Comparing volume per atom and formation energy among crystals of space group Imm2 that contain germanium

The following table gives calculated values for the volume per atom and formation energy of 9 crystals of space group Imm2 that contain germanium. The calculations were carried out in VASP 6.6.1 with PBEsol. The mean atomic mass given in the table is not a result of the calculations. It follows directly from the chemical formula.

| crystal | mean atomic mass (u) | volume per atom (Å³) | formation energy (eV/atom) |
|---|---|---|---|
| Ta4GeSnC4 | 96.32 | 15.96 | 0.3930 |
| Si2GeSnSe8 | 73.27 | 23.23 | -0.0619 |
| Mg6SiGeSn | 40.58 | 22.64 | -0.2094 |
| HfWSiGeO8 | 49.25 | 10.19 | -2.4420 |
| Si2GeSnO8 | 31.29 | 9.34 | -2.2034 |
| Ge2SnTeSe2 | 91.59 | 24.86 | -0.2373 |
| Si2GeSnS8 | 42.00 | 19.37 | -0.2440 |
| Ta2W2Si7Ge | 83.23 | 14.06 | -0.4301 |
| Ge2SnSeS2 | 67.84 | 21.56 | -0.3002 |

There is a general tendency for the volume per atom to be larger where the formation energy is higher. The tendency does not hold for every pair. Compare Ta4GeSnC4 and Ge2SnTeSe2: Ta4GeSnC4 has the higher formation energy (0.3930 eV/atom against -0.2373 eV/atom), while its volume per atom is smaller (15.96 Å³ against 24.86 Å³). The volume per atom ranges from 9.34 Å³ for Si2GeSnO8 to 24.86 Å³ for Ge2SnTeSe2. If we separate the 3 crystals that contain selenium from the rest, we find an average volume per atom of 23.22 Å³ for this group and 15.26 Å³ for the remaining crystals.